Using UPET, the distance to the site's neighbours, substitution energy and change in volume per atom of the 18 point defects in crystals that contain carbon collected in this table were computed with PET-MAD-S 1.6.

| crystal | crystal structure | defect | mean distance to neighbours (Å) | substitution energy (eV) | change in volume (%) |
|---|---|---|---|---|---|
| Si4SnC5 | Cm | N-doped, cell of 30 atoms | 1.99 | −1.049 | −0.673 |
| Si3Ge2C | Cm | Al-doped, cell of 36 atoms | 2.00 | −0.206 | 0.286 |
| Nb2Si3C5 | P3m1 | B-doped, cell of 40 atoms | 2.07 | 1.346 | 0.459 |
| SiSnC | P3m1 | Al-doped, cell of 24 atoms | 2.09 | −1.209 | −2.041 |
| ZrSiC2 | P3m1 | Hf-doped, cell of 32 atoms | 2.13 | −0.232 | −0.243 |
| Ti7WC4 | R3m | B-doped, cell of 24 atoms | 2.15 | 1.633 | 1.247 |
| TaSiC2 | P6_3mc | In-doped, cell of 32 atoms | 2.17 | 1.890 | 2.997 |
| TiTa2NbC4 | R3m | Hf-doped, cell of 32 atoms | 2.26 | −0.060 | 1.227 |
| HfNb3Al2C2 | P3m1 | Sc-doped, cell of 32 atoms | 2.27 | −0.223 | 0.718 |
| Si4GeC3 | Amm2 | In-doped, cell of 32 atoms | 2.28 | −0.084 | 2.749 |
| Si4GeC2 | R3m | As-doped, cell of 42 atoms | 2.31 | −0.041 | 0.389 |
| Hf2TlC | P6_3/mmc | B-doped, cell of 32 atoms | 2.32 | 1.087 | 0.662 |
| TiAl3C3 | P6_3/mmc | P-doped, cell of 42 atoms | 2.34 | 0.109 | 2.216 |
| Hf2TiCN2 | P3m1 | F-doped, cell of 24 atoms | 2.37 | −1.339 | 0.785 |
| SiSn3C4 | P-43m | P-doped, cell of 32 atoms | 2.39 | −0.591 | 2.803 |
| HfTiCN | R3m | S-doped, cell of 28 atoms | 2.42 | 0.217 | 3.123 |
| ZrHfC | Pmn2_1 | Na-doped, cell of 24 atoms | 2.43 | 3.094 | 1.060 |
| Hf4CN3 | Pm-3m | Ge-doped, cell of 32 atoms | 2.46 | 4.027 | 4.062 |

Moving to entries with a larger change in volume per atom, one usually finds that the distance to the site's neighbours is larger as well. This does not hold for In-doped TaSiC2 compared with F-doped Hf2TiCN2. With a larger change in volume per atom, 2.997 % versus 0.785 %, In-doped TaSiC2 nonetheless has a smaller distance to the site's neighbours, 2.17 Å versus 2.37 Å. Likewise, B-doped Ti7WC4 shows the larger change in volume per atom when compared with As-doped Si4GeC2 (1.247 % and 0.389 %, respectively), but its distance to the site's neighbours is smaller (2.15 Å against 2.31 Å). The smallest change in volume per atom is found for Al-doped SiSnC (−2.041 %), the largest change in volume per atom for Ge-doped Hf4CN3 (4.062 %).

The defects are neutral, and their energies refer to atoms exchanged with the pure elements.